Calculated values of density and Poisson's ratio: crystals that contain arsenic

Listed here are 7 crystals that contain arsenic together with their density and Poisson's ratio, as calculated in MACE at the MACE-MPA-0+D3(BJ) level.

<table>
<tr><th>crystal</th><th>structure</th><th>density (g/cm³)</th><th>Poisson's ratio</th></tr>
<tr><td>Hf2AsClO2</td><td>P2_1</td><td>8.82</td><td>0.338</td></tr>
<tr><td>In3AsPN</td><td>Cm</td><td>5.73</td><td>0.345</td></tr>
<tr><td>Zn3In3As2PTe3</td><td>Cm</td><td>5.46</td><td>0.333</td></tr>
<tr><td>AlGaIn2Sb3As</td><td>Pmm2</td><td>5.32</td><td>0.321</td></tr>
<tr><td>Al3BiAs2</td><td>Imm2</td><td>4.83</td><td>0.332</td></tr>
<tr><td>Ga6AsP5</td><td>Cm</td><td>4.34</td><td>0.289</td></tr>
<tr><td>Al3AsP2O12</td><td>C2</td><td>2.84</td><td>0.139</td></tr>
</table>

Where the density is higher, the Poisson's ratio is usually higher too, although the relation is not strict. The tendency does not hold for Hf2AsClO2 and In3AsPN. Although Hf2AsClO2 has a higher density (8.82 g/cm³, against 5.73 g/cm³ for In3AsPN), its Poisson's ratio of 0.338 is lower than the 0.345 of In3AsPN. Splitting the table, the 3 crystals that contain aluminium give a mean Poisson's ratio of 0.264, while the others give 0.326.